## Table of formation energy and Fermi velocity for crystals of space group I4/mmm

We calculated the formation energy and Fermi velocity of 9 crystals of space group I4/mmm with HSE06 in the unnamed plane-wave code. The table collects the results.

```
crystal  formation energy (eV/atom)  mean Fermi velocity (×10⁵ m/s)
Au3Pt                        0.0168                           11.50
PtRh3                       −0.0176                            5.51
Nb2W                        −0.0240                            5.67
InNi2Cu                     −0.1006                            9.93
V2Sn                        −0.1517                            4.82
Pt3Mo                       −0.3082                            5.89
Nb2Ru                       −0.3154                            5.47
InCuPd2                     −0.5907                           12.44
LaO2                        −2.2682                            6.74
```

Of all entries, Au3Pt has the highest formation energy and LaO2 the lowest formation energy, with 0.0168 eV/atom and −2.2682 eV/atom. The data show no clear connection between the formation energy and the Fermi velocity.